**Calculation record: density and volume per atom of crystals that contain oxygen**

For 16 crystals that contain oxygen, the density and volume per atom were calculated with PET-OMAD-S, using UPET 0.3.1, and are listed below. The column of mean atomic mass is derived from the formula alone.

| crystal | structure | mean atomic mass (u) | density (g/cm³) | volume per atom (Å³) |
|---|---|---|---|---|
| Ba2TaPO6 | Fm-3m | 58.3 | 7.189 | 13.5 |
| ReWO6 | P4/mbm | 58.3 | 7.248 | 13.3 |
| InCuO2 | R3m | 52.6 | 6.482 | 13.5 |
| GaAgO2 | R3m | 52.4 | 6.577 | 13.2 |
| ZnCuW2O8 | P2 | 52.0 | 7.981 | 10.8 |
| La3Ti2N3O4 | Immm | 51.5 | 6.501 | 13.2 |
| AgNbO3 | R-3 | 49.8 | 6.257 | 13.2 |
| In4SiO8 | C2/m | 47.3 | 6.053 | 13.0 |
| WMoO6 | P2_1 | 47.0 | 5.692 | 13.7 |
| Zr3N2O3 | Cmcm | 43.7 | 5.152 | 14.1 |
| ZrO2 | Pca2_1 | 41.1 | 6.084 | 11.2 |
| Ge3SnO8 | Immm | 38.7 | 6.355 | 10.1 |
| ZrTiO4 | Pc | 33.8 | 5.194 | 10.8 |
| Si2GeSnO8 | Immm | 31.3 | 5.591 | 9.3 |
| NaGaSi2O6 | C2/c | 24.5 | 3.848 | 10.6 |
| Si3GeO8 | P2/m | 23.7 | 4.785 | 8.2 |

The density ranges from 3.848 g/cm³ for NaGaSi2O6 to 7.981 g/cm³ for ZnCuW2O8. As a tendency, the crystals with the higher mean atomic masses also have the higher densities. The tendency does not hold for In4SiO8 compared with Ge3SnO8. Although the mean atomic mass of In4SiO8 is higher, at 47.3 u against 38.7 u, its density of 6.053 g/cm³ is lower than the 6.355 g/cm³ of Ge3SnO8. In4SiO8 is less dense than Ge3SnO8 because its atoms occupy more room (13.0 Å³ per atom against 10.1 Å³). Their greater mass does not offset this. Ba2TaPO6 and ZnCuW2O8 form another exception. Of the two, Ba2TaPO6 has the higher mean atomic mass, 58.3 u against 52.0 u, but its density of 7.189 g/cm³ is lower than the 7.981 g/cm³ of ZnCuW2O8. Ba2TaPO6 has the heavier atoms, yet it is less dense than ZnCuW2O8. Its atoms take up more room, 13.5 Å³ per atom against 10.8 Å³. Since density is mean atomic mass divided by volume per atom, this accounts for the difference.